Calculated volume per atom, formation energy and minimum optical phonon frequency for crystals that contain thorium

The volume per atom, formation energy and minimum optical phonon frequency of 8 crystals that contain thorium follow. They were calculated with the unnamed plane-wave code, using PBEsol.

| crystal | structure | volume per atom (Å³) | formation energy (eV/atom) | min. optical phonon at Γ (cm⁻¹) |
|---|---|---|---|---|
| Th2BiIO2 | P4mm | 21.98 | -2.421 | 74 |
| ThTi2O6 | C2/c | 11.96 | -3.401 | 82 |
| ThRh2Si2 | I4/mmm | 16.72 | -1.140 | 118 |
| Th3Ge2 | P4/mbm | 25.54 | -0.725 | 63 |
| ThMn2Ge2 | I4/mmm | 16.94 | -0.492 | 114 |
| ThCo2Sn2 | P4/nmm | 19.04 | -0.371 | 19 |
| ThCo2Si2 | I4/mmm | 15.24 | -0.856 | 143 |
| Th2TeN2 | I4/mmm | 21.28 | -1.879 | 68 |

The highest minimum optical phonon frequency belongs to ThCo2Si2, at 143 cm⁻¹. The lowest minimum optical phonon frequency belongs to ThCo2Sn2, at 19 cm⁻¹. The volume per atom and the minimum optical phonon frequency tend to move in opposite directions. A larger volume per atom usually comes with a lower minimum optical phonon frequency.

Compare Th2BiIO2 and ThCo2Sn2. The volume per atom of Th2BiIO2 is larger: 21.98 Å³ against 19.04 Å³. But its minimum optical phonon frequency is higher: 74 cm⁻¹ against 19 cm⁻¹. Likewise, the volume per atom of ThRh2Si2, 16.72 Å³, is larger than that of ThTi2O6, 11.96 Å³. The minimum optical phonon frequency of ThRh2Si2 is higher, however: 118 cm⁻¹ compared with 82 cm⁻¹.